**Computed Poisson's ratio, formation energy and linear thermal expansion coefficient at 300 K for crystals of space group P6_3/mmc**

For 6 crystals of space group P6_3/mmc we calculated the Poisson's ratio, formation energy and linear thermal expansion coefficient at 300 K with PET-OMAD-S, using UPET. The results are collected in the table below.

| crystal | Poisson's ratio | formation energy (eV/atom) | linear thermal expansion at 300 K (×10⁻⁶/K) |
|---|---|---|---|
| ScN | 0.30 | -1.965 | 6.13 |
| Li3As | 0.16 | -0.713 | 24.43 |
| Li3Sb | 0.18 | -0.648 | 32.65 |
| Na3As | 0.24 | -0.401 | 24.27 |
| KHgAs | 0.25 | -0.361 | 30.70 |
| LiZn3 | 0.27 | -0.170 | 33.97 |

The linear thermal expansion coefficient at 300 K spans a range from 6.13 ×10⁻⁶/K for ScN up to 33.97 ×10⁻⁶/K for LiZn3. In most rows, a larger linear thermal expansion coefficient at 300 K is paired with a higher formation energy. Treat this as a tendency, not a rule. When Li3As and Na3As are compared, the tendency is reversed: Li3As has the larger linear thermal expansion coefficient at 300 K, 24.43 ×10⁻⁶/K against 24.27 ×10⁻⁶/K, yet its formation energy is lower, -0.713 eV/atom against -0.401 eV/atom. Averaged over the 3 crystals that contain lithium, the linear thermal expansion coefficient at 300 K is 30.35 ×10⁻⁶/K, compared with 20.37 ×10⁻⁶/K for the remaining crystals.